### Table of density and mean nearest-neighbour distance for crystals of space group I-4m2

Below are 13 crystals of space group I-4m2 with their density and mean nearest-neighbour distance. The values come from calculations with rSCAN, run in VASP.

```
crystal    density (g/cm³)  mean nearest-neighbour distance (Å)
HfTiO4                6.38                               1.9811
HfGeO4                7.19                               1.9195
InSi                  5.61                               2.7700
Sc2GaInN4             6.07                               2.1683
Ga5AsP4               4.39                               2.3727
Si4GeSn               3.69                               2.4187
AlIn2Sb3              5.18                               2.7632
Y2AsPO8               4.56                               1.7294
PdPtSi               11.85                               2.4663
Sc2AlInN4             5.41                               2.1325
GeSb2S4               4.59                               2.6984
TiWO4                 7.50                               1.9533
AlGa2N3               5.22                               1.9184
```

The density is highest for PdPtSi (11.85 g/cm³) and lowest for Si4GeSn (3.69 g/cm³). The density and the mean nearest-neighbour distance show no clear relation here. AlIn2Sb3 and AlGa2N3 nearly match in density, at 5.18 g/cm³ and 5.22 g/cm³. They differ clearly in mean nearest-neighbour distance, at 2.7632 Å and 1.9184 Å.

Not all of these crystals may be possible to make. The calculations do not show this. Some are known only on paper.